### Results for crystals that contain selenium: minimum direct gap, mean nearest-neighbour distance and density

The table lists the minimum direct gap, mean nearest-neighbour distance and density of 10 crystals that contain selenium, calculated with optB88-vdW in SIESTA. The mean atomic mass column was determined from the composition alone and did not depend on the calculations.

```
crystal            mean atomic mass (u)  minimum direct gap (eV)  mean nearest-neighbour distance (Å)  density (g/cm³)
WMoSe4 (P-6m2)                     99.3                    1.205                               2.5726             7.71
Sn4Se3S (Pmm2)                     93.0                    0.572                               2.7529             5.63
GeSnSe2 (Cmc2_1)                   87.3                    0.445                               2.7344             5.32
ZnCdSe2 (P3m1)                     83.9                    0.618                               2.5545             5.15
Zn6Se5S (R3)                       68.3                    1.310                               2.4448             4.84
ZnSe (P4_2/mnm)                    72.2                    1.271                               2.4746             4.75
Na2HgSnSe3S (Cm)                   79.3                    0.507                               2.6554             4.70
Zn5SeS4 (I-4m2)                    53.4                    1.811                               2.3839             4.20
MgZn2Se2S (I-4m2)                  57.5                    1.970                               2.4395             4.13
MgSe (P4_2/mnm)                    51.6                    2.628                               2.5778             3.05
```

Of the crystals in the table, MgSe had the largest minimum direct gap (2.628 eV) and GeSnSe2 the smallest minimum direct gap (0.445 eV). On the whole, the mean atomic mass and the minimum direct gap moved in opposite directions: crystals whose mean atomic mass was higher mostly had a smaller minimum direct gap. For WMoSe4 and Na2HgSnSe3S, the relation was reversed: WMoSe4 had the higher mean atomic mass (99.3 u, compared with 79.3 u), yet its minimum direct gap (1.205 eV) was larger than that of Na2HgSnSe3S (0.507 eV). For the 3 crystals that contain tin, the minimum direct gap averaged 0.508 eV. The other crystals averaged 1.545 eV.